Values: band gap, effective hole mass and mean nearest-neighbour distance of 9 crystals that contain chlorine, obtained from vdW-DF-cx calculations run in SIESTA.

```
crystal            structure  band gap (eV)  hole mass (mₑ)  mean nearest-neighbour distance (Å)
YClO                  P4/nmm          4.973             1.0                               2.4986
Cd4P6ICl                  C2          1.114             0.5                               2.4355
ZrTi3N4Cl4              Cmm2          0.801             0.4                               2.1638
AlCl3                   C2/m          4.921             1.5                               2.3518
ZrNCl                   R-3m          1.652             0.9                               2.3337
K2NaCl3               I4/mmm          5.136             1.9                               2.9722
KPbCl3      cubic perovskite          1.880             0.2                               3.0183
AlCuAsCl                 R3m          1.365             0.4                               2.3596
HfTi3N4Cl4              Cmm2          0.801             0.3                               2.1591
```

The mean nearest-neighbour distance is largest for KPbCl3, at 3.0183 Å, and smallest for HfTi3N4Cl4, at 2.1591 Å. Where the mean nearest-neighbour distance is larger, the band gap tends to be larger too. Cd4P6ICl goes against this: its mean nearest-neighbour distance is larger than that of AlCl3 (2.4355 Å against 2.3518 Å), yet its band gap is smaller (1.114 eV against 4.921 eV).

Not all of these crystals need be makeable: such calculations do not show this, and some exist only on paper.